This data set holds 15 crystals that contain tellurium with their minimum optical phonon frequency and elastic constant C13, all calculated with PET-OMat-S using UPET 0.3.1.

| crystal | structure | min. optical phonon at Γ (cm⁻¹) | C13 (GPa) |
|---|---|---|---|
| NaInTe2 | R-3m | 52.6 | 15.75 |
| ZnPb2TeSe2 | P-3m1 | -38.9 | 35.69 |
| LiGaTe2 | R3m | 32.8 | 10.91 |
| NaLiHg2Te2 | P-3m1 | -82.6 | 11.16 |
| Hg7Te5Se2 | R3m | 14.1 | 21.33 |
| K6ZnTe4 | P6_3mc | 38.7 | 10.94 |
| HgPbTe2 | R-3m | 26.1 | 31.44 |
| HfWTe8 | P422 | 63.9 | 11.20 |
| Mn3RuTe8 | R-3 | 73.1 | 47.86 |
| NdMo6Te8 | R-3 | 33.0 | 32.91 |
| Cd2TeSe | P3m1 | 31.5 | 25.77 |
| Mg8Te3SeS4 | P3m1 | 35.6 | 30.41 |
| Zn2HgTe2Se | P3m1 | 12.6 | 27.33 |
| Cd2HgTe2Se | I-4m2 | 27.5 | 31.44 |
| GaAuTe2 | P-3m1 | 50.6 | 38.08 |

The table showed no evident trend linking the elastic constant C13 to the minimum optical phonon frequency. Mn3RuTe8 came out with the highest minimum optical phonon frequency (73.1 cm⁻¹), while NaLiHg2Te2 had the lowest (-82.6 cm⁻¹). A close match in elastic constant C13 (11.16 GPa for NaLiHg2Te2, 11.20 GPa for HfWTe8) did not carry over to the minimum optical phonon frequency, which was -82.6 cm⁻¹ and 63.9 cm⁻¹ respectively. In the phonon table, imaginary frequencies were written with a negative sign, and any such entry showed that the structure was unstable in this form.